## Calculated net spin moments per atom of crystals that contain cobalt

For 16 crystals that contain cobalt, the table shows net spin moments per atom. These are results of PBE calculations run in SIESTA 5.4.2. The column of mean atomic mass needs no calculation, only the formula.

```
crystal       structure  net moment per atom (μB)  mean atomic mass (u)
Co3Ni2W2           I4mm                      0.74                 94.55
Co2W        cubic Laves                      0.36                100.57
Li2Mn3CoO8         R-3m                      0.57                 26.12
Nb2FeCoS2            Pm                      0.55                 60.79
Mn2CoPdSb2          R3m                      1.22                 86.46
AlFeCo2          P4/mmm                      1.23                 50.17
MnCo2WP2         Pmn2_1                      0.59                 69.77
MnAl2Co          P4/mmm                      0.56                 41.96
CoMo6Se8            R-3                      0.18                 84.43
BaCoS2           P4/nmm                      0.10                 65.10
Co3AgW2            R-3m                      0.79                108.72
TaCo2       cubic Laves                      0.24                 99.61
BaCoSnTe4           I-4                      0.43                117.91
LiCoO2           P4/mmm                      0.64                 24.47
Mn2CoAgSb2          R3m                      1.34                 86.70
CaCoAgAs2         I-4m2                      0.00                 71.34
```

Knowing the mean atomic mass of a crystal in this table says little about its net spin moment per atom.